## Calculated density and volume per atom for crystals with the hcp structure

Below are density and volume per atom for 8 crystals with the hcp structure. All numbers come from PBE+D3 calculations run in GPAW.

```
crystal	density (g/cm³)	volume per atom (Å³)
Be	2.0	7.66
Zr	6.8	22.44
Y	4.7	31.68
Fe	9.2	10.08
Pr	9.1	25.68
Ru	12.6	13.37
Ti	4.8	16.57
Mg	1.8	22.27
```

- Between Be (7.66 Å³) and Y (31.68 Å³) lies the whole spread of volume per atom in this table.
- Within this set, the density cannot be read off from the volume per atom.
- Density is the mean atomic mass divided by the volume per atom. With mass in u and volume in Å³, multiplying by 1.6605 gives g/cm³.
- Compare Zr and Mg. Their volumes per atom almost match (22.44 Å³, 22.27 Å³), while their densities differ clearly (6.8 g/cm³, 1.8 g/cm³).